Computed minimum optical phonon frequency, elastic constant C13 and transverse speed of sound in crystals of three elements

For 10 crystals of three elements, we collect here the minimum optical phonon frequency, elastic constant C13 and transverse speed of sound as obtained from MACE-MPA-0 calculations carried out in MACE 0.3.16.

| crystal | min. optical phonon at Γ (cm⁻¹) | C13 (GPa) | transverse speed of sound (km/s) |
|---|---|---|---|
| TiRu2Mo (P4/mmm) | 106.59 | 211.1 | 3.259 |
| CoNi6Pd (P4/mmm) | 127.94 | 166.9 | 3.200 |
| Hf2ZnPt (P4mm) | 84.95 | 118.9 | 1.904 |
| Ti2GaCu (I4/mmm) | 129.27 | 97.8 | 2.725 |
| ZrNiO3 (R-3) | 153.65 | 89.2 | 3.520 |
| TiMnSb2 (P-3m1) | 108.79 | 55.2 | 2.301 |
| BaBe3O4 (P-62c) | 80.74 | 51.0 | 3.994 |
| BaRu2Bi2 (I4/mmm) | 57.67 | 44.4 | 1.759 |
| In8AsP7 (R3) | 53.88 | 39.6 | 2.261 |
| Cd6Sb3As (R-3m) | -47.66 | 30.9 | 0.941 |

The highest minimum optical phonon frequency in the table belongs to ZrNiO3 (153.65 cm⁻¹), and the lowest to Cd6Sb3As (-47.66 cm⁻¹). A higher minimum optical phonon frequency generally goes along with a higher elastic constant C13 in this set. Not every pair follows this pattern. Although ZrNiO3 has a higher minimum optical phonon frequency than TiRu2Mo, 153.65 cm⁻¹ versus 106.59 cm⁻¹, its elastic constant C13 of 89.2 GPa is lower than that of TiRu2Mo, which is 211.1 GPa. When reading the phonon frequencies in this table, it helps to recall that a negative value marks an imaginary frequency. This tells us that the structure would not remain stable in this form.